## Band gap, ionisation energy and electron affinity of films that contain hafnium

Below are band gap, ionisation energy and electron affinity of 12 films that contain hafnium. All values were calculated with PBEsol in VASP. Before these runs, each structure was relaxed with PBE.

```
crystal           crystal structure    film  band gap (eV)  ionisation energy (eV)  electron affinity (eV)
HfTiO4(100)                  Pmn2_1   3.9 Å            4.2                     7.6                   3.409
HfO2(101)                  P4_2/nmc  11.9 Å            4.1                     6.8                   2.776
HfSiO4(110)                I4_1/amd   4.7 Å            3.9                     7.9                   4.023
SrHfO3(100)                  I4/mcm  11.6 Å            3.8                     6.0                   2.229
ZrHfO4(010)                    Pmmn   3.6 Å            3.7                     6.3                   2.627
HfGeO4(001)                  I4_1/a  10.6 Å            3.4                     7.6                   4.201
Y2HfO5(001)                    Cmcm  10.9 Å            3.1                     4.4                   1.286
Sr2HfTiO6(100)                 I4/m  11.3 Å            2.9                     6.1                   3.207
HfSnO4(001)                  P2_1/c   5.4 Å            2.3                     6.9                   4.598
HfAl2PbO6(11-20)              P-3m1   7.0 Å            1.7                     4.7                   2.987
HfTi2Si3C6(010)                  Cm  14.5 Å            0.5                     4.2                   3.755
HfTiS4(010)                      Pc  17.9 Å            0.4                     5.9                   5.476
```

Ionisation energy is highest for HfSiO4(110) (7.9 eV) and lowest for HfTi2Si3C6(010) (4.2 eV). Ionisation energy tends to be higher where band gap is larger. Compare SrHfO3(100) and HfSnO4(001). SrHfO3(100) has a larger band gap (3.8 eV vs 2.3 eV), but its ionisation energy is lower: 6.0 eV vs 6.9 eV.